### Results for crystals of space group Pm: volume per atom, density and band gap

The following table lists 17 crystals of space group Pm together with their volume per atom, density and band gap, values that were obtained from r2SCAN+D3(BJ) calculations carried out in the unnamed plane-wave code. The column of mean atomic masses stands apart from the rest, as these values follow from the formula rather than from the calculations.

\begin{tabular}{lrrrr}
\hline
crystal & volume per atom (Å³) & density (g/cm³) & band gap (eV) & mean atomic mass (u) \\
\hline
Nb2CN & 10.9 & 8.04 & 0.00 & 53 \\
Si2Ge3SnN8 & 12.3 & 4.89 & 2.77 & 36 \\
Y3AlN4 & 15.5 & 4.68 & 2.21 & 44 \\
Na2C2SN2O & 16.5 & 1.84 & 4.37 & 18 \\
MgSnO2 & 17.0 & 4.29 & 2.37 & 44 \\
Mo4Se7S & 20.2 & 6.65 & 0.94 & 81 \\
Hf2TiWSe3S5 & 21.4 & 6.37 & 0.00 & 82 \\
ZrHf2WSe3S5 & 22.1 & 6.43 & 0.00 & 86 \\
TiW3Te4S4 & 22.2 & 7.70 & 0.00 & 103 \\
As3PSe6 & 23.6 & 5.13 & 0.29 & 73 \\
Ga4Se3S & 23.8 & 4.78 & 1.59 & 68 \\
GaIn3Se3S & 27.4 & 5.18 & 0.97 & 85 \\
GaIn3Se4 & 28.2 & 5.37 & 0.85 & 91 \\
LaBr2Cl & 29.4 & 4.72 & 3.75 & 84 \\
Sn2AsPCl2 & 29.5 & 3.89 & 1.83 & 69 \\
Bi2Sb2Te3S3 & 29.8 & 6.36 & 0.25 & 114 \\
Cd4Te2SeS & 30.5 & 5.55 & 0.59 & 102 \\
\hline
\end{tabular}

- The mean atomic mass and the volume per atom broadly move together in this set, so that crystals with a higher mean atomic mass mostly show a larger volume per atom as well.
- The comparison between ZrHf2WSe3S5 and Sn2AsPCl2 does not fit this picture. The mean atomic mass of ZrHf2WSe3S5 is 86 u, higher than the 69 u of Sn2AsPCl2, but the volume per atom of ZrHf2WSe3S5 is smaller, at 22.1 Å³ compared with 29.5 Å³.
- Of all the crystals listed, Cd4Te2SeS shows the largest volume per atom (30.5 Å³), while the smallest volume per atom belongs to Nb2CN (10.9 Å³).